## Calculated maximum atomic spin moment, degree of spin polarisation near the Fermi level, density and volume per atom for crystals of three elements

The table below lists the calculated maximum atomic spin moment, degree of spin polarisation near the Fermi level, density and volume per atom of 7 crystals of three elements. All values were obtained with PBEsol in Quantum ESPRESSO.

| crystal | structure | max. spin moment of an atom (μB) | degree of spin polarisation (%) | density (g/cm³) | volume per atom (Å³) |
|---|---|---|---|---|---|
| V2Ge2Te5 | P-3m1 | 1.963 | 96 | 6.6 | 24.79 |
| HfVSe4 | Cmmm | 1.222 | 83 | 6.6 | 22.81 |
| MnPtTe2 | Imm2 | 3.412 | 8 | 9.9 | 21.13 |
| MnCo2Pd5 | Pm | 3.606 | 59 | 10.8 | 13.58 |
| MnPdSi | P-62m | 2.430 | 26 | 7.9 | 13.23 |
| Mn3NiN | P4/mmm | 2.731 | 49 | 7.8 | 10.17 |
| Mn2CoO3 | Immm | 3.734 | 6 | 6.2 | 9.72 |

Read row by row, the table suggests that the degree of spin polarisation near the Fermi level mostly follows the volume per atom upward. The trend fails for MnPtTe2 against Mn3NiN: MnPtTe2 leads in volume per atom (21.13 Å³ against 10.17 Å³), but its degree of spin polarisation near the Fermi level is lower (8 % against 49 %). The spread in volume per atom is bounded by Mn2CoO3, at 9.72 Å³, and V2Ge2Te5, at 24.79 Å³.